## Table of crystals of space group P-6m2 that contain selenium with density and lattice parameter a

The table lists 11 crystals of space group P-6m2 that contain selenium. For each crystal it gives the density and lattice parameter a. All values were calculated with rev-vdW-DF2 in VASP.

```
crystal,density (g/cm³),a (Å)
NbWTe2Se2,8.135,3.49
ReMoTe2Se2,8.319,3.48
FeSbSe4,6.127,3.56
Al2TeSe,3.831,3.93
ZnSnTeSe,4.752,4.23
WMo3Te4Se4,7.864,3.42
Ga2TeSe,5.150,3.96
TaWSe4,8.831,3.38
BeGeTeSe,4.487,3.90
ReSnSe4,7.481,3.58
In2TeSe,5.461,4.21
```

The lattice parameter a mostly falls as the density grows. A few crystals may break this pattern. An exception: In2TeSe has a density of 5.461 g/cm³, above the 4.487 g/cm³ of BeGeTeSe. Its lattice parameter a, 4.21 Å, is larger than the 3.90 Å of BeGeTeSe. The 3 crystals that contain tungsten have a mean density of 8.277 g/cm³. The remaining crystals average 5.701 g/cm³. The density ranges from 3.831 g/cm³ to 8.831 g/cm³. The low end is Al2TeSe. The high end is TaWSe4.